## Crystals of space group C2/m, with calculated mean nearest-neighbour distances

This table gives the mean nearest-neighbour distances of 16 crystals of space group C2/m. The values come from PBEsol calculations run in GPAW. The mean atomic mass follows directly from the formula of each crystal.

```
crystal,mean nearest-neighbour distance (Å),mean atomic mass (u)
Au3Pd2,2.80,160.8
YHf,3.14,133.7
Bi2P2Te3,2.87,123.2
Hf3As4,2.64,119.3
RbAuBr3,2.68,104.4
RhRu5,2.64,101.4
NaTlSb2Se4,2.86,98.3
Ba2BiSbO6,2.18,70.1
Na4AlAgSn2,2.96,58.0
SiGe2,2.39,57.8
ZnSnO3,1.98,46.4
Zn2Al3,2.77,42.3
TiNbSi4,2.49,42.2
BaCa3O4,2.38,40.2
TiVB2,2.02,30.1
NaN3,1.50,16.3
```

The mean nearest-neighbour distance ranges from 1.50 Å for NaN3 to 3.14 Å for YHf. Crystals with a higher mean atomic mass mostly have a larger mean nearest-neighbour distance as well. This is a tendency, and exceptions occur. Hf3As4 and Na4AlAgSn2 go against this tendency. Hf3As4 has the higher mean atomic mass of the two (119.3 u against 58.0 u). Yet its mean nearest-neighbour distance is smaller (2.64 Å against 2.96 Å).